## Calculated band gaps of crystals of 5 elements

The table below gives calculated band gaps for 10 crystals of 5 elements, obtained with TPSS as implemented in VASP. The crystal structures had been relaxed beforehand with PBE, not with the method used for these calculations. The mean atomic mass is not a calculated result. It follows directly from the chemical formula.

\begin{tabular}{lrrr}
\hline
crystal & structure & mean atomic mass (u) & band gap (eV) \\
\hline
Cs4Na3LiSi2O8 & P1 & 43.98 & 3.56 \\
BaTiSnPbO6 & P4\_2/mmc & 60.71 & 2.80 \\
Ba4ZrHfTi2O12 & Amm2 & 55.34 & 2.44 \\
MnH4BrClO2 & Cm & 22.92 & 2.24 \\
Cs2SnPbICl5 & Pmmm & 89.59 & 1.30 \\
K4Na4Si3GeAs8 & C2 & 50.23 & 0.91 \\
Al4Ga2Sb3As2P & Pm & 66.12 & 0.61 \\
Al2In2SbAs2P & Pmm2 & 73.27 & 0.56 \\
In2Au2SbAs2P & Pmm2 & 115.77 & 0.00 \\
Ta4NbWCN5 & Pm & 90.22 & 0.00 \\
\hline
\end{tabular}

Taking only the 4 crystals that contain oxygen, the mean band gap comes to 2.76 eV. The other crystals give a mean of 0.56 eV. As a rule, though not without exception, a larger band gap is accompanied by a lower mean atomic mass in this set.

One counter-example is BaTiSnPbO6, whose band gap of 2.80 eV is larger than the 2.24 eV of MnH4BrClO2. Even so, its mean atomic mass is higher, at 60.71 u compared with 22.92 u. Cs2SnPbICl5 and Al4Ga2Sb3As2P also run against the trend. At 1.30 eV, the band gap of Cs2SnPbICl5 is larger than that of Al4Ga2Sb3As2P, which is 0.61 eV. Even so, Cs2SnPbICl5 has the higher mean atomic mass: 89.59 u, compared with 66.12 u for Al4Ga2Sb3As2P. Calculations of this kind cannot tell whether every crystal listed here can be made. Some are known only as theoretical structures.